### Calculated ionisation energy and electron affinity of films with (110) faces

We report here the ionisation energy and electron affinity of 11 films with (110) faces, each calculated with LDA in VASP. Structural relaxation had been carried out beforehand with PBEsol.

```
crystal      crystal structure              film  ionisation energy (eV)  electron affinity (eV)
GeSnO4(110)             I4_1md             9.2 Å                     8.3                    6.66
SiGeO4(110)             I4_1md             4.3 Å                     9.0                    5.94
InN(110)           zinc blende            10.6 Å                     5.5                    5.13
HfTiO4(110)             Pmc2_1             3.6 Å                     7.8                    4.04
CdCN2(110)               I-42d             6.9 Å                     6.3                    3.85
SiGe(110)          zinc blende  11.8 Å, H-capped                     4.6                    3.70
TiC(110)           zinc blende            10.0 Å                     3.9                    3.68
SrSe(110)            rock salt             6.6 Å                     4.0                    3.01
CaH2(110)             fluorite             5.7 Å                     3.3                    2.17
SrO(110)             rock salt             9.1 Å                     3.4                    1.73
CsF(110)             rock salt            12.6 Å                     5.5                    0.98
```

Crystals with a higher ionisation energy tend to have a larger electron affinity as well. One departure from this trend involves CsF(110) and TiC(110): although the ionisation energy of CsF(110) is higher (5.5 eV versus 3.9 eV), its electron affinity, 0.98 eV, is smaller than that of TiC(110), 3.68 eV. Among the crystals listed, the largest electron affinity is found for GeSnO4(110), at 6.66 eV, while CsF(110) has the smallest, at 0.98 eV. Averaged over the 3 crystals that contain germanium, the electron affinity is 5.43 eV. The remaining ones average 3.07 eV.